Table of maximum shift of a host atom and outward shift of the neighbours for sulfur vacancies

For 8 sulfur vacancies, the table gives the maximum shift of a host atom and outward shift of the neighbours as calculated with MACE-MPA-0+D3(BJ) in MACE.

| crystal | crystal structure | defect | max. shift of a host atom (Å) | mean outward shift of neighbours (Å) |
|---|---|---|---|---|
| Hf3Se2S4 | P-3m1 | S vacancy (site 2 of 2), cell of 35 atoms | 0.12 | 0.113 |
| WMoS4 | P-6m2 | S vacancy (next to 3 Mo), +2.25% biaxial strain in the (0001) plane, cell of 23 atoms | 0.11 | 0.006 |
| MoS2 | P6_3/mmc | S vacancy, +2% biaxial strain in the (0001) plane, cell of 23 atoms | 0.11 | -0.004 |
| AlGaS3 | R3c | S vacancy, cell of 39 atoms | 0.94 | -0.075 |
| In8Se5S3 | Pm | S vacancy (site 3 of 3), cell of 31 atoms | 0.41 | -0.264 |
| Zn2CdS3 | P3m1 | S vacancy (site 4 of 6), cell of 35 atoms | 0.52 | -0.318 |
| MgS | P6_3mc | S vacancy (site 2 of 4), cell of 47 atoms | 0.44 | -0.323 |
| Mg2Cd2Te3S | Pmm2 | S vacancy, cell of 31 atoms | 0.71 | -0.449 |

The largest outward shift of the neighbours in the table belongs to the S vacancy in Hf3Se2S4, the smallest outward shift of the neighbours to the S vacancy in Mg2Cd2Te3S. As a tendency, the maximum shift of a host atom is smaller in those crystals whose outward shift of the neighbours is larger. The S vacancy in AlGaS3 and the S vacancy in MgS depart from this pattern. The outward shift of the neighbours is larger for the S vacancy in AlGaS3 (-0.075 Å) than for the S vacancy in MgS (-0.323 Å), yet the maximum shift of a host atom of the S vacancy in AlGaS3, at 0.94 Å, is larger than the 0.44 Å found for the S vacancy in MgS.